**Formation energy and bulk modulus of crystals that contain tantalum**

For 9 crystals that contain tantalum, the table gives the formation energy and bulk modulus as calculated in SIESTA 5.4.2 at the LDA level.

<table>
<tr><th>crystal</th><th>formation energy (eV/atom)</th><th>bulk modulus (GPa)</th></tr>
<tr><td>TaW (CsCl type)</td><td>−0.116</td><td>280.8</td></tr>
<tr><td>TaNbBi2 (Imm2)</td><td>0.451</td><td>132.7</td></tr>
<tr><td>Li2TaNbO6 (R-3)</td><td>−3.140</td><td>160.3</td></tr>
<tr><td>LiTaNbAgO6 (R3)</td><td>−2.660</td><td>152.2</td></tr>
<tr><td>TaPd (P4/nmm)</td><td>−0.385</td><td>248.7</td></tr>
<tr><td>TaAu3S4 (P-43m)</td><td>−0.340</td><td>42.5</td></tr>
<tr><td>HfTaSe4 (P2/m)</td><td>−1.062</td><td>49.5</td></tr>
<tr><td>TaMoS4 (Pmmn)</td><td>−1.257</td><td>67.2</td></tr>
<tr><td>TaNbC2 (P4/mmm)</td><td>−0.707</td><td>350.6</td></tr>
</table>

The formation energy is highest for TaNbBi2, at 0.451 eV/atom, and lowest for Li2TaNbO6, at −3.140 eV/atom. No clear trend links the formation energy to the bulk modulus across these crystals.